Computed mean nearest-neighbour distance and band gap for crystals that contain oxygen

Below are mean nearest-neighbour distance and band gap of 10 crystals that contain oxygen. The values come from PBE+D3(BJ) calculations run in Quantum ESPRESSO 7.5. Mean atomic mass is not a calculated result. It follows from the formula.

| crystal | mean atomic mass (u) | mean nearest-neighbour distance (Å) | band gap (eV) |
|---|---|---|---|
| BiClO (Pnma) | 87 | 2.4442 | 3.085 |
| As2O3 (Pccn) | 40 | 1.8579 | 2.923 |
| Bi2O3 (Pccn) | 93 | 2.1424 | 2.268 |
| P2O3 (Pccn) | 22 | 1.6515 | 2.037 |
| Sb2O3 (Pccn) | 58 | 2.0297 | 1.937 |
| SI2O6 (C2/c) | 42 | 1.7204 | 1.855 |
| Hg2SiO4 (Fddd) | 70 | 1.7640 | 1.491 |
| SnPbO2 (P4/nmm) | 89 | 2.2751 | 0.539 |
| LiO8 (C2/m) | 15 | 1.3379 | 0.000 |
| Al2CO (Ima2) | 20 | 1.9071 | 0.000 |

In most pairs of crystals, the one with the larger mean nearest-neighbour distance also has the higher mean atomic mass. The tendency does not hold for Al2CO and SI2O6. Despite a larger mean nearest-neighbour distance (1.9071 Å against 1.7204 Å), Al2CO has a lower mean atomic mass, 20 u against 42 u. A further case runs against the trend. Bi2O3 has a mean nearest-neighbour distance of 2.1424 Å and a mean atomic mass of 93 u, while BiClO has 2.4442 Å and 87 u, so BiClO has the larger mean nearest-neighbour distance of the two, yet its mean atomic mass is lower. Mean nearest-neighbour distance ranges from 1.3379 Å for LiO8 to 2.4442 Å for BiClO. Mean nearest-neighbour distance climbs steadily along the series P2O3 1.6515 Å, As2O3 1.8579 Å, Sb2O3 2.0297 Å, Bi2O3 2.1424 Å.